### Crystals with the half-Heusler structure: formation energy, minimum direct gap and lattice parameter a

This brief covers 13 crystals with the half-Heusler structure. Their formation energy, minimum direct gap and lattice parameter a were calculated with LAK, run in VASP 6.6.1. Unlike the other columns, the mean atomic mass comes from the formula alone.

```
crystal  mean atomic mass (u)  formation energy (eV/atom)  minimum direct gap (eV)  a (Å)
ZrAlAu                  105.1                      -0.575                    0.896   6.35
TaRuBi                  163.7                       0.013                    0.969   6.35
TiAlAu                   90.6                      -0.418                    1.143   6.12
HfAlAu                  134.1                      -0.512                    1.195   6.29
LiZnAs                   49.1                      -0.589                    1.525   5.99
HfNiSn                  118.6                      -0.539                    1.596   6.16
TiPtSn                  120.6                      -0.881                    1.672   6.26
TiPtGe                  105.2                      -0.961                    2.015   6.00
TaRuSb                  134.6                      -0.482                    2.225   6.22
HfPtSi                  133.9                      -1.080                    2.682   6.10
BaHF                     52.4                      -2.428                    3.975   6.30
SrHF                     35.9                      -2.504                    5.072   5.84
CaHF                     20.0                      -2.502                    5.656   5.45
```

As a tendency, a larger minimum direct gap goes with a lower formation energy. TaRuSb and LiZnAs run against this: TaRuSb has the larger minimum direct gap (2.225 eV against 1.525 eV), yet its formation energy is higher, -0.482 eV/atom against -0.589 eV/atom. Of the entries, 3 contain fluorine. Their mean minimum direct gap is 4.901 eV, compared with 1.592 eV for the others. CaHF has the largest minimum direct gap (5.656 eV), while ZrAlAu has the smallest minimum direct gap (0.896 eV). Down one group of the periodic table, the minimum direct gap decreases step by step: CaHF 5.656 eV, SrHF 5.072 eV, BaHF 3.975 eV.